The table collects r2SCAN results from the unnamed code for the density of states near the Fermi level, change in volume per atom and distance to the site's neighbours of 7 point defects in crystals that contain aluminium.

```
crystal	crystal structure	defect	DOS within 0.4 eV of the Fermi level (states/eV per atom)	change in volume (%)	mean distance to neighbours (Å)
Al2Cu	I4/mcm	25% Ti	0.406	6.54	2.663
AlCu3	P2_1/m	25% Zn	0.259	-0.58	2.611
Ti2AlC	P6_3/mmc	5.56% Sn	0.368	0.39	3.019
Ti5Al2C3	R-3m	16.7% N	0.344	-0.94	2.113
NbAl3	I4/mmm	6.67% In	0.167	2.03	2.887
Al	hcp	3.12% In	0.375	2.16	2.914
AlPd	CsCl type	Ga-doped, cell of 32 atoms	0.322	0.11	2.656
```

Of all crystals listed, Ti2AlC with 5.56% Sn shows the largest distance to the site's neighbours, at 3.019 Å, while Ti5Al2C3 with 16.7% N shows the smallest, at 2.113 Å. Crystals with a larger change in volume per atom tend to have a larger distance to the site's neighbours as well, although the trend is not strict. The tendency does not hold for Al2Cu with 25% Ti and Ti2AlC with 5.56% Sn. With a change in volume per atom of 6.54 %, Al2Cu with 25% Ti exceeds Ti2AlC with 5.56% Sn (0.39 %) in this respect, but its distance to the site's neighbours of 2.663 Å is smaller than that of Ti2AlC with 5.56% Sn, which is 3.019 Å.